Overview of bulk modulus, shear modulus, effective electron mass and elastic constant C11 in crystals that contain silver

Below are the bulk modulus, shear modulus, effective electron mass and elastic constant C11 of 8 crystals that contain silver. Every value was computed with PBEsol using GPAW.

```
crystal,structure,bulk modulus (GPa),shear modulus (GPa),electron mass (mₑ),C11 (GPa)
Y2CuAgO4,P-6m2,123,33,0.760,184
LaAgF4,R-3m,62,19,0.599,123
CaAgTeF,P4/nmm,60,26,0.214,102
AlAgS2,I-42d,75,21,0.206,96
AgGaS2,I-42d,74,21,0.124,94
Mg2AlAgSe4,I-42m,54,16,0.158,68
LiAgCl2,P4/mmm,48,13,0.293,64
AlCd2AgTe4,I-42m,46,16,0.080,60
```

There is a general tendency here: where the effective electron mass is larger, the elastic constant C11 is usually higher as well. This does not hold for LiAgCl2 and AlAgS2. The effective electron mass of LiAgCl2 is larger (0.293 mₑ against 0.206 mₑ), but its elastic constant C11 of 64 GPa is lower than the 96 GPa of AlAgS2. Averaged over the 3 entries that contain aluminium, the effective electron mass comes to 0.148 mₑ, against 0.398 mₑ for the remaining crystals. Y2CuAgO4 has the largest effective electron mass in the table, at 0.760 mₑ, while AlCd2AgTe4 has the smallest effective electron mass, at 0.080 mₑ.